Computed work function, surface energy and mean nearest-neighbour distance for films that contain oxygen

We ran r2SCAN calculations in the unnamed code for 10 films that contain oxygen. The table shows the resulting work function, surface energy and mean nearest-neighbour distance.

```
crystal        crystal structure    film  work function (eV)  surface energy (J/m²)  mean nearest-neighbour distance (Å)
ZrTi2N2O(110)               I4mm   6.6 Å                 2.2                    1.3                               2.0840
LaInO(100)                P4/nmm   8.1 Å                 2.8                    0.7                               2.5368
Ti2O3(0001)                 R-3c   9.3 Å                 3.4                    1.8                               1.9405
ZrO(10-10)                 P-62m  12.1 Å                 3.7                    2.5                               2.1831
Mg2Sc6O(111)               Fm-3m  20.8 Å                 3.9                    1.3                               2.4390
NbWO4(010)                  Cmmm  10.6 Å                 4.6                    1.4                               1.9571
InMoO4(010)                 Cmmm  10.2 Å                 4.8                    0.8                               1.9872
MgZnO2(100)                 Cmmm   3.9 Å                 5.7                    3.2                               1.9099
TiRuO4(010)                 Cmmm   9.9 Å                 5.9                    0.7                               1.9102
TiIrO4(010)                 Cmmm  12.9 Å                 6.1                    1.0                               1.9360
```

Crystals with a larger work function mostly have a smaller mean nearest-neighbour distance. The trend fails for Mg2Sc6O(111) and ZrTi2N2O(110). Mg2Sc6O(111) has the larger work function of the two, 3.9 eV against 2.2 eV. Still, its mean nearest-neighbour distance is larger, at 2.4390 Å against 2.0840 Å. The same holds for InMoO4(010) and Ti2O3(0001). InMoO4(010) has a larger work function than Ti2O3(0001) (4.8 eV and 3.4 eV). Its mean nearest-neighbour distance, however, is larger (1.9872 Å and 1.9405 Å). TiIrO4(010) has the largest work function, at 6.1 eV. ZrTi2N2O(110) has the smallest work function, at 2.2 eV.